Crystals that contain germanium and their calculated band gap and effective hole mass

Calculations with GPAW 26.7.0 at the SCAN level supply the band gap and effective hole mass of the 7 crystals that contain germanium assembled in the table. The structures had been optimised beforehand with rev-vdW-DF2, a different method from that of the present calculations. Only the mean atomic mass is independent of the calculations, being determined by the formula alone.

```
crystal            mean atomic mass (u)  band gap (eV)  hole mass (mₑ)
Ge2SeS (P2_1/m)                      64           1.06            0.46
GeSnSe2 (Pmc2_1)                     87           0.84            0.38
ScGe2SbSe5 (P3m1)                    79           0.70            0.47
GeSnSe2 (P2_1/m)                     87           0.66            0.24
GeSnSe2 (Pmn2_1)                     87           0.59            0.22
Ge3SnTe2Se2 (Pm)                     94           0.51            0.41
ScGe2SbTe5 (P3m1)                   106           0.36            0.10
```

At one end of the range of effective hole masses stands ScGe2SbSe5 with 0.47 mₑ, at the other ScGe2SbTe5 with 0.10 mₑ. Taken together, the entries show the mean atomic mass falling as the effective hole mass grows in most cases, so that a larger effective hole mass mostly goes with a lower mean atomic mass. A counterexample is provided by Ge3SnTe2Se2, whose effective hole mass is larger than that of GeSnSe2 (P2_1/m) (0.41 mₑ against 0.24 mₑ) while its mean atomic mass is higher (94 u against 87 u).